The following table contains calculated values of density and Poisson's ratio for 11 crystals that contain aluminium. The calculations were carried out in the unnamed code with HSE06.

| crystal | structure | density (g/cm³) | Poisson's ratio |
|---|---|---|---|
| BaMgAl3 | I-4m2 | 3.2 | 0.186 |
| AlN | zinc blende | 3.3 | 0.245 |
| LaAlGa | P-6m2 | 5.3 | 0.177 |
| TiAlCu2 | P4/mmm | 6.1 | 0.241 |
| Al4Ni3Ru | P4/mmm | 6.6 | 0.277 |
| AlCu2 | I4/mmm | 6.7 | 0.343 |
| Al3Ni4Ge | Im-3m | 6.8 | 0.316 |
| Nb2Al3Pt | P6_3/mmc | 8.3 | 0.243 |
| Al3Rh5 | Cmmm | 9.2 | 0.300 |
| Al2Ru3Mo3 | R32 | 9.4 | 0.325 |
| Al2NiPt | Heusler | 9.7 | 0.376 |

The highest Poisson's ratio in the table is found for Al2NiPt (0.376), and the lowest Poisson's ratio for LaAlGa (0.177). As a rule, crystals with a higher Poisson's ratio are seen to have a higher density as well, although there are exceptions.

Not all crystals follow the trend, as AlCu2 and Al3Rh5 show. The Poisson's ratio is higher for AlCu2 (0.343 versus 0.300), but the density of AlCu2, 6.7 g/cm³, is lower than that of Al3Rh5, 9.2 g/cm³. AlN and TiAlCu2 have nearly the same Poisson's ratio, 0.245 and 0.241, but clearly different values of density: 3.3 g/cm³ for AlN and 6.1 g/cm³ for TiAlCu2.